Longitudinal speed of sound, Debye temperature and formation energy of crystals that contain niobium

Using MACE 0.3.16 with MACE-MPA-0, we obtained the longitudinal speed of sound, Debye temperature and formation energy of 10 crystals that contain niobium, listed in the table below.

| crystal | structure | longitudinal speed of sound (km/s) | elastic Debye temperature (K) | formation energy (eV/atom) |
|---|---|---|---|---|
| NbAlC2 | P4/mmm | 7.988 | 628 | 0.0233 |
| TaNbB2 | R-3m | 7.357 | 625 | -0.6324 |
| Y6TaNbO14 | C2/m | 6.893 | 538 | -3.5066 |
| ZrNbO4 | P2_1 | 6.606 | 508 | -3.0256 |
| NbAsO4 | Cmmm | 6.588 | 508 | -1.9552 |
| NbCuO3 | R-3c | 6.798 | 468 | -1.9457 |
| MgNb2S4 | Pnnm | 6.073 | 447 | -1.2641 |
| HfTaNb5N7 | Cm | 6.479 | 440 | -1.0965 |
| TaNbAl4 | Imma | 6.095 | 428 | -0.2909 |
| TiNbMo2 | P2/m | 5.929 | 361 | -0.0878 |

The formation energy spans from -3.5066 eV/atom for Y6TaNbO14 to 0.0233 eV/atom for NbAlC2. Across the table, the Debye temperature and the formation energy vary without a clear connection. The mean formation energy is -2.6083 eV/atom for the 4 crystals that contain oxygen and -0.5581 eV/atom for the remaining ones.